# Computed values of defect formation energy and density of states near the Fermi level: point defects in crystals that contain silicon

For each of 10 point defects in crystals that contain silicon, the table gives defect formation energy and density of states near the Fermi level. The values come from calculations with PBE, carried out in VASP.

| crystal | crystal structure | defect | defect formation energy (eV) | DOS within 0.4 eV of the Fermi level (states/eV per atom) |
|---|---|---|---|---|
| Si3Ge3SnC | R3m | Si-on-C antisite, cell of 32 atoms | -0.9 | 0.053 |
| TiCoSi | P-62m | O interstitial, cell of 28 atoms | -0.2 | 0.685 |
| CoNiSi2 | P2_1 | Ni-on-Co antisite, cell of 32 atoms | 0.4 | 0.362 |
| Si7Ge | R3 | Si-on-Ge antisite, cell of 32 atoms | 1.3 | 0.118 |
| HfTiTa2Si8 | Pm | Ta-on-Si antisite (site 3 of 8), cell of 24 atoms | 1.4 | 0.441 |
| TaSiC2 | P6_3mc | Si-on-C antisite (3-fold site), cell of 32 atoms | 1.7 | 0.355 |
| W3Si4Ge2 | Fmm2 | Ge vacancy, cell of 26 atoms | 1.7 | 0.344 |
| SiAs2 | Pa-3 | C interstitial, cell of 25 atoms | 2.4 | 0.240 |
| Pd5PtSi3 | Amm2 | Si-on-Pd antisite (site 2 of 3), cell of 36 atoms | 2.5 | 0.234 |
| Nb3WSi8 | Immm | Nb vacancy (site 1 of 2), cell of 35 atoms | 4.4 | 0.376 |

The Si-on-C antisite in Si3Ge3SnC has the lowest defect formation energy in the table, at -0.9 eV. The highest defect formation energy, 4.4 eV, is found for the Nb vacancy in Nb3WSi8. In this set, the defect formation energy shows no clear dependence on the density of states near the Fermi level. The energies listed are for neutral defects, with the pure elements as the reservoir for exchanged atoms.